### Log entry: maximum zone-centre phonon frequency without LO shift, minimum optical phonon frequency and mean nearest-neighbour distance of crystals of space group P6_3/mmc

Here are maximum zone-centre phonon frequency without LO shift, minimum optical phonon frequency and mean nearest-neighbour distance for 16 crystals of space group P6_3/mmc. All values come from MACE-MPA-0 calculations run in MACE.

\begin{tabular}{lrrr}
\hline
crystal & max. phonon at Γ, no LO shift (cm⁻¹) & min. optical phonon at Γ (cm⁻¹) & mean nearest-neighbour distance (Å) \\
\hline
Li9Pb4 & 334.9 & 14.1 & 2.8700 \\
PaPt3 & 146.5 & 68.4 & 2.8670 \\
Ti3Al & 266.7 & 125.3 & 2.8293 \\
TiSn & 238.9 & 46.4 & 2.7290 \\
SrCuP & 238.2 & 86.3 & 2.6387 \\
InCoCu & 217.7 & -31.8 & 2.5631 \\
Zr2RuC & 484.4 & 42.0 & 2.4329 \\
LiGaC & 600.8 & -88.2 & 2.2171 \\
Ba3CaNb2O9 & 807.8 & -115.6 & 2.1828 \\
TiCrN2 & 458.9 & 111.8 & 2.0795 \\
GaAuO2 & 582.6 & 50.6 & 2.0547 \\
Ta2Al3C4 & 836.6 & 42.0 & 2.0433 \\
YGaO3 & 707.0 & 80.2 & 2.0049 \\
LiCuH2 & 1115.7 & -500.1 & 1.9657 \\
CrBeN2 & 715.9 & 102.6 & 1.9182 \\
LiGaO2 & 863.9 & -196.0 & 1.8518 \\
\hline
\end{tabular}

There is a general tendency for a larger mean nearest-neighbour distance to come with a lower maximum zone-centre phonon frequency without LO shift. Not every pair follows it. For Li9Pb4 the mean nearest-neighbour distance is 2.8700 Å and for InCoCu it is 2.5631 Å, but the maximum zone-centre phonon frequency without LO shift of Li9Pb4 (334.9 cm⁻¹) is higher than that of InCoCu (217.7 cm⁻¹). Of all crystals in the table, Li9Pb4 has the largest mean nearest-neighbour distance (2.8700 Å) and LiGaO2 the smallest mean nearest-neighbour distance (1.8518 Å). The table gives the phonon frequencies. Keep in mind that a negative number here is an imaginary frequency, which means the structure is unstable in this form.